We calculated the minimum direct gaps of 14 crystals that contain carbon with LDA, running the calculations in VASP 6.6.1. The table gathers the results. The geometry of each crystal comes from an earlier relaxation with PBEsol, a separate method. The mean atomic mass was not calculated in the usual sense. You can get it from the formula alone.

```
crystal             minimum direct gap (eV)  mean atomic mass (u)
MnCO3 (R-3c)                           1.75                 22.99
Al2CS (R3m)                            1.70                 24.51
NiCO3 (R-3c)                           1.16                 23.74
VAlC2 (R3m)                            1.43                 25.49
Si6GeC5 (R3)                           1.62                 25.10
Si4SnC5 (R3m)                          2.02                 29.11
Sr2Li2TeC (Pmn2_1)                     0.61                 54.79
Si3CO8 (C2)                            5.73                 18.69
Ge3CO8 (C2)                            3.36                 29.82
Ti2CO6 (C2)                            3.21                 22.64
MgCO3 (R-3c)                           5.54                 16.86
Sn3CO8 (C2)                            1.74                 41.34
Na2Zn2TeC (Pmm2)                       0.37                 52.73
TiC (zinc blende)                      0.33                 29.94
```

Scanning the minimum direct gap column, you will find the largest value for Si3CO8, at 5.73 eV, and the smallest for TiC, at 0.33 eV. As a rough rule, crystals with a higher mean atomic mass tend to have a smaller minimum direct gap. Ge3CO8 and NiCO3 run against this tendency. Ge3CO8 has the higher mean atomic mass of the two (29.82 u and 23.74 u), while its minimum direct gap is larger (3.36 eV and 1.16 eV). In Si3CO8 5.73 eV, Ge3CO8 3.36 eV, Sn3CO8 1.74 eV, a single element is replaced by the next one down its group each time, and the minimum direct gap goes down with each replacement. Group the crystals by whether they contain oxygen. The 7 that do have a mean minimum direct gap of 3.21 eV, the others one of 1.15 eV. Even with nearly equal mean atomic mass, at 29.82 u for Ge3CO8 and 29.94 u for TiC, the two crystals differ clearly in minimum direct gap, which is 3.36 eV and 0.33 eV.